Table of band gap and ionisation energy for films with (11-20) faces

Using SIESTA with AM05, we calculated the band gap and ionisation energy of 12 films with (11-20) faces. The table summarises these values. The crystal structures were not relaxed with the same method. That step had already been done with PBE.

```
crystal,crystal structure,film,band gap (eV),ionisation energy (eV)
CsMgCl3(11-20),P6_3/mmc,11.2 Å,5.030,6.6
AlH3(11-20),R-3c,9.0 Å,1.715,6.4
MgCdSe2(11-20),P3m1,4.3 Å,2.846,6.2
Mg4CdSe5(11-20),R3m,8.5 Å,2.422,5.9
Cd4SeS3(11-20),P3m1,10.6 Å,1.733,5.9
Al2GaInN4(11-20),P3m1,6.5 Å,1.442,5.4
Al4SbAs2P(11-20),R3m,4.1 Å,1.922,5.4
GaInP2(11-20),P3m1,6.1 Å,1.131,5.4
AlInAs2(11-20),R3m,4.2 Å,1.857,5.3
AlGa2InAs4(11-20),R3m,10.3 Å,0.910,4.9
TiSi3C4(11-20),P3m1,7.8 Å,0.734,4.5
Si(11-20),R-3,"11.8 Å, H-capped",0.585,4.4
```

Crystals with a larger band gap mostly have a higher ionisation energy as well, although this is a tendency rather than a strict rule. Compare Al4SbAs2P(11-20) with AlH3(11-20). Although the band gap of Al4SbAs2P(11-20) (1.922 eV) is larger than that of AlH3(11-20) (1.715 eV), the ionisation energy of Al4SbAs2P(11-20) (5.4 eV) is lower than that of AlH3(11-20) (6.4 eV). If we separate out the 3 crystals that contain magnesium, their ionisation energy averages 6.2 eV. For the rest, the average is 5.3 eV.